Crystals of space group Pmmn and their calculated density, mean nearest-neighbour distance and formation energy

The following table holds calculated values. It gives the density, mean nearest-neighbour distance and formation energy for 14 crystals of space group Pmmn. The calculations used SevenNet-0 in SevenNet. The mean atomic mass is not a result of the calculations. It follows from the formula of each crystal.

```
crystal  density (g/cm³)  mean atomic mass (u)  mean nearest-neighbour distance (Å)  formation energy (eV/atom)
Nb2O5                4.3                    38                                1.882                     −2.5725
Ti2CN                5.1                    30                                2.128                     −1.3960
AlNi                 5.9                    43                                2.468                     −0.6448
ZrTiN2               6.3                    42                                2.179                     −1.7169
AlCu3                7.3                    54                                2.580                     −0.1993
Ta2O5                7.4                    63                                1.939                     −2.8875
ZrHfO4               8.0                    56                                2.079                     −3.4330
Cu3Ge                8.5                    66                                2.593                     −0.0108
Cu3Sn                8.9                    77                                2.637                     −0.0034
NiCu2Sn              9.2                    76                                2.605                     −0.0681
NiAg2Sn              9.5                    98                                2.752                      0.0293
NiPd2Sn             10.5                    98                                2.769                     −0.3822
WSiGe               10.8                    95                                2.635                     −0.2073
InAu3               15.4                   176                                2.970                     −0.1349
```

No crystal in the table has a mean nearest-neighbour distance above that of InAu3, which is 2.970 Å. None has a mean nearest-neighbour distance below that of Nb2O5, which is 1.882 Å. The table shows a tendency. The mean atomic mass mostly grows with the mean nearest-neighbour distance. AlNi and Ta2O5 form an exception. AlNi has the larger mean nearest-neighbour distance of the two, with 2.468 Å against 1.939 Å. Its mean atomic mass, however, is lower, with 43 u against 63 u. ZrTiN2 and ZrHfO4 form another exception. ZrTiN2 has the larger mean nearest-neighbour distance, at 2.179 Å against 2.079 Å. Yet its mean atomic mass is lower, at 42 u against 56 u.